The 6 crystals of space group Fmmm that contain boron in the table below were calculated with PBE in GPAW, and for each we give the net spin moment per atom, lattice parameter c and lattice parameter b.

| crystal | net moment per atom (μB) | c (Å) | b (Å) |
|---|---|---|---|
| CoNiB | 0.23 | 7.08 | 7.02 |
| FeCoB | 0.99 | 7.22 | 7.05 |
| FeNiB | 0.64 | 7.23 | 7.05 |
| MnCoB | 0.75 | 7.22 | 7.06 |
| CoRuB | 0.51 | 7.36 | 7.27 |
| CoPdB | 0.35 | 7.44 | 7.31 |

We find no clear relation between the net spin moment per atom and the lattice parameter c in this table. The net spin moment per atom ranges from 0.23 μB for CoNiB to 0.99 μB for FeCoB.